### Computed values of mean nearest-neighbour distance and maximum zone-centre phonon frequency without LO shift for elemental crystals

The table below lists the mean nearest-neighbour distance and maximum zone-centre phonon frequency without LO shift of 18 elemental crystals, as I calculated them with SevenNet-0 in SevenNet 0.13.0.

```
crystal        mean nearest-neighbour distance (Å)  max. phonon at Γ, no LO shift (cm⁻¹)
C (I4/mmm)                                  1.5234                               1362.10
C (diamond)                                 1.5464                               1101.51
Si (diamond)                                2.3656                                416.92
Si (P6_3/mmc)                               2.3673                                412.63
Si (R-3)                                    2.3718                                335.84
Fe (hcp)                                    2.4112                                217.47
Ge (Ia-3)                                   2.4822                                183.35
Ge (P6_3/mmc)                               2.4899                                202.30
Ge (diamond)                                2.4900                                200.50
Rh (hcp)                                    2.7197                                212.27
Pd (hcp)                                    2.7956                                167.44
Sn (P6_3/mmc)                               2.8761                                155.72
Sn (diamond)                                2.8764                                154.81
Sb (R-3m)                                   2.9377                                135.82
Ag (hcp)                                    2.9442                                154.84
Ta (hcp)                                    2.9518                                 97.69
Zr (hcp)                                    3.2115                                 99.74
Sc (hcp)                                    3.2662                                172.72
```

Crystals with a higher maximum zone-centre phonon frequency without LO shift mostly have a smaller mean nearest-neighbour distance. The tendency does not hold for Sc and Sn (diamond). The maximum zone-centre phonon frequency without LO shift of Sc is higher (172.72 cm⁻¹ against 154.81 cm⁻¹), but its mean nearest-neighbour distance (3.2662 Å) is larger than that of Sn (diamond) (2.8764 Å).